## Calculated Fermi velocity and maximum atomic spin moment of crystals of space group C2/m

Using FLEUR with PBEsol, Fermi velocity and maximum atomic spin moment were computed for 13 crystals of space group C2/m, and these values make up the table below. These values were computed on structures relaxed beforehand with PBE.

| crystal | mean Fermi velocity (×10⁵ m/s) | max. spin moment of an atom (μB) |
|---|---|---|
| Co2IrRu | 3.3 | 1.254 |
| CoPt | 3.2 | 1.954 |
| Fe2NiPt | 3.1 | 2.789 |
| FeNi | 3.0 | 2.658 |
| CoIr | 3.0 | 1.505 |
| CoPd | 2.6 | 1.966 |
| CoRh | 2.6 | 1.761 |
| CoNi2Pd | 2.5 | 1.873 |
| CoNi2Pt | 2.5 | 1.797 |
| MnNi2Pt | 2.5 | 3.368 |
| FeNi2Pt | 2.4 | 2.836 |
| NiPd | 2.3 | 0.846 |
| MnFeNi2 | 2.2 | 2.146 |

Plotted against each other, maximum atomic spin moment and Fermi velocity would show no clear trend in this table.